### Calculated elastic constant C11, elastic constant C13, elastic constant C12 and transverse speed of sound of crystals of space group P-3m1

This section records the elastic constant C11, elastic constant C13, elastic constant C12 and transverse speed of sound calculated for 18 crystals of space group P-3m1. All values came from HSE06 calculations carried out in the unnamed plane-wave code.

```
crystal   C11 (GPa)  C13 (GPa)  C12 (GPa)  transverse speed of sound (km/s)
AlCo2Ge2      232.6        114      73.08                             3.142
Zr2VC3        509.9        139     138.12                             5.432
TaMo3N4       677.2        212     235.86                             4.764
Y3Mg2Sn       113.2         15      29.55                             2.697
Y2O3          263.8         99     149.06                             2.987
Y3Mg2Zn       102.6         15      26.38                             2.848
La2Se3         80.5         43      52.56                             1.669
WMo3N4        698.9        229     248.65                             4.727
Al3Co2        270.6         84     107.92                             4.089
TiAlWC        339.3        122      64.16                             4.021
Y3Mg2Al       116.0         13      27.80                             3.127
Y2S3          102.3         58      66.92                             2.018
Ta2VC3        643.1        211     166.96                             4.419
VMo3N4        686.0        208     222.20                             5.455
Ti2VC3        604.0        151     143.79                             6.539
ZrNbC2        560.9        155     128.83                             5.440
Nb2VC3        615.6        209     170.35                             5.489
ZrTiC2        493.2        132     129.21                             5.553
```

The table showed a tendency for the transverse speed of sound to be higher in crystals where the elastic constant C11 was higher. Compared with ZrTiC2, WMo3N4 had a higher elastic constant C11, 698.9 GPa against 493.2 GPa, and yet a lower transverse speed of sound, 4.727 km/s against 5.553 km/s, contrary to the tendency.